# Data set: band gaps of crystals that contain zinc

We calculate the band gaps of 6 crystals that contain zinc with mBJ, running VASP 6.6.1, and collect the results in this table. Before these calculations, we relax all crystal structures with rVV10. The formula alone fixes the mean atomic mass, so this column is not a calculated result.

```
crystal           mean atomic mass (u)  band gap (eV)
ZnSnS2 (Pm)                         62           0.29
ZnGe3O4 (Pmm2)                      43           1.94
ZnSn3O4 (Pmm2)                      61           1.34
ZnGeSn2O4 (Pm)                      55           1.40
ZnGe2SnO4 (Pmm2)                    49           1.82
Zn3GeO4 (R3m)                       42           1.67
```

A higher mean atomic mass generally goes with a smaller band gap in this table. Compare ZnGe3O4 with Zn3GeO4: ZnGe3O4 has a higher mean atomic mass (43 u against 42 u), and still its band gap is larger (1.94 eV against 1.67 eV). ZnGe3O4 has the largest band gap in the table, at 1.94 eV, and ZnSnS2 has the smallest, at 0.29 eV.